**Computed electron affinity, maximum atomic spin moment, ionisation energy and band gap for films that contain bromine**

The electron affinity, maximum atomic spin moment, ionisation energy and band gap of the 6 films that contain bromine in the following table are calculated values, obtained with PBEsol as implemented in GPAW 26.7.0.

```
crystal,crystal structure,film,electron affinity (eV),max. spin moment of an atom (μB),ionisation energy (eV),band gap (eV)
MnSbS2Br(010),C2/m,3.8 Å,4.318,4.2,5.343,1.03
LiCrPBr(11-20),P3m1,7.0 Å,4.439,3.2,4.615,0.18
CsVBr3(11-20),P6_3/mmc,7.5 Å,2.694,2.5,3.009,0.32
Cs2ScCoBr6(10-10),P-3m1,19.7 Å,2.428,1.8,3.259,0.83
KTiPBr(11-20),R3m,3.8 Å,2.838,0.7,3.102,0.26
Rb2CuBr2Cl2(001),Cmce,7.1 Å,5.433,0.5,5.903,0.47
```

Among the entries, MnSbS2Br(010) has the largest maximum atomic spin moment at 4.2 μB, while Rb2CuBr2Cl2(001) has the smallest, at 0.5 μB. Across these entries, the band gap does not follow the maximum atomic spin moment in any recognizable way.